Each row of the table is one of 7 point defects in crystals that contain oxygen. The columns give the maximum atomic spin moment and maximum gap near the Fermi level. All entries were obtained with PW91 in SIESTA. The calculations used structures relaxed earlier with LDA.

| crystal | crystal structure | defect | max. spin moment of an atom (μB) | max. gap near the Fermi level (eV) |
|---|---|---|---|---|
| SiO2 | P4_12_12 | Si vacancy, cell of 23 atoms | 0.9 | 3.859 |
| Mg2AlGa3O8 | Imm2 | Ga vacancy (6-fold site), cell of 27 atoms | 0.5 | 2.983 |
| HfTiO4 | P-42_1m | Nb-doped, cell of 24 atoms | 0.2 | 2.518 |
| Ba2CaMoO6 | I4/m | 16.7% F | 0.7 | 2.195 |
| Ta2O5 | Cmmm | 25% Zr | 0.2 | 2.091 |
| Mg4CdCuO6 | P2/m | 4.17% N | 0.7 | 1.643 |
| MgZn2O3 | P3m1 | 12.5% Ni | 1.5 | 0.734 |

Sorting the crystals by maximum atomic spin moment does not put them in any clear order of maximum gap near the Fermi level. Split the table into the 3 crystals that contain magnesium and the others. The mean maximum gap near the Fermi level is 1.787 eV in the first group. It is 2.666 eV in the second. The Si vacancy in SiO2 has the largest maximum gap near the Fermi level of the table, 3.859 eV. MgZn2O3 with 12.5% Ni has the smallest, 0.734 eV.